**Results for point defects in crystals that contain phosphorus: distance to the site's neighbours and change in volume per atom**

For 12 point defects in crystals that contain phosphorus, the distance to the site's neighbours and change in volume per atom were calculated with PBE using Quantum ESPRESSO and are given below.

```
crystal     crystal structure                                           defect  mean distance to neighbours (Å)  change in volume (%)
Ga4P3N                     Cm                                          16.7% C                             2.03                 -6.64
GaAlP2                  P-4m2                        B-doped, cell of 24 atoms                             2.06                 -4.33
Ga3As2P                  P3m1                        C-doped, cell of 24 atoms                             2.07                 -3.88
AlIn6As2P5                R3m                                         16.7% Si                             2.45                 -3.46
Al3GaP2N2                  Pm                       Sb-doped, cell of 32 atoms                             2.54                  2.39
Ga4SbAsP2                P3m1                                           25% Hg                             2.57                  4.44
Au2PTe3I2                  Pm  16.7% Se, −1% biaxial strain in the (001) plane                             2.59                 -1.54
In4As3P                 P-43m                       Si-doped, cell of 32 atoms                             2.59                 -0.31
Ti2PN                    R-3m                                         14.3% Se                             2.61                  1.14
MgCuPI                   Pmm2                                           25% Te                             2.71                  4.62
In2AsP                  P2_13                                           25% Te                             2.98                  5.96
RbPb2PBr2               P-6m2                                         12.5% Se                             3.27                 -0.27
```

At the extremes of change in volume per atom lie In2AsP with 25% Te, with 5.96 %, and Ga4P3N with 16.7% C, with -6.64 %. A larger change in volume per atom mostly goes with a larger distance to the site's neighbours. The trend does not hold for Ga4SbAsP2 with 25% Hg and RbPb2PBr2 with 12.5% Se. Although the change in volume per atom of Ga4SbAsP2 with 25% Hg is larger (4.44 % versus -0.27 %), its distance to the site's neighbours, 2.57 Å, is smaller than that of RbPb2PBr2 with 12.5% Se, 3.27 Å. Another counterexample involves Sb-doped Al3GaP2N2 and Au2PTe3I2 with 16.7% Se. Although Sb-doped Al3GaP2N2 has the larger change in volume per atom of the two (2.39 % against -1.54 %), its distance to the site's neighbours of 2.54 Å is smaller than the value of 2.59 Å for Au2PTe3I2 with 16.7% Se.